For 12 crystals that contain sulfur, the effective hole mass and effective electron mass were calculated at the WC level in GPAW. The results are tabulated below. The crystal structures had been relaxed with PBEsol beforehand. The mean atomic mass was not a result of the calculations. It followed from the chemical formula.

| crystal | structure | mean atomic mass (u) | hole mass (mₑ) | electron mass (mₑ) |
|---|---|---|---|---|
| SiGeS4 | I-4 | 38 | 1.107 | 0.8 |
| Zn2BeS3 | Imm2 | 39 | 0.445 | 0.2 |
| Mg3Cd3SeS5 | P3m1 | 54 | 0.521 | 0.2 |
| Cu3TeS3Cl | R3m | 56 | 0.829 | 0.6 |
| Si2SnPbS6 | R3 | 57 | 0.517 | 0.7 |
| Zn3CdSeS3 | Pm | 60 | 0.348 | 0.1 |
| Pb2SeSO6 | Pm | 62 | 1.721 | 0.6 |
| GaInS2 | Pmn2_1 | 62 | 0.484 | 0.3 |
| CdS | P6_3mc | 72 | 0.283 | 0.1 |
| Zn4Te2SeS | Cm | 78 | 0.250 | 0.1 |
| Zn6Te3Se2S | Pm | 80 | 0.208 | 0.1 |
| Zn2Cd4Te3S3 | C2 | 88 | 0.178 | 0.1 |

Crystals with a larger effective hole mass generally had a larger effective electron mass as well. Mg3Cd3SeS5 and GaInS2 went against this trend. Mg3Cd3SeS5 had the larger effective hole mass of the two (0.521 mₑ against 0.484 mₑ), yet its effective electron mass was smaller: 0.2 mₑ against 0.3 mₑ. The largest effective hole mass in the table belonged to Pb2SeSO6, at 1.721 mₑ, and the smallest to Zn2Cd4Te3S3, at 0.178 mₑ. No conclusion was drawn on whether all listed crystals could be made, since calculations of this kind did not address that, and some were hypothetical.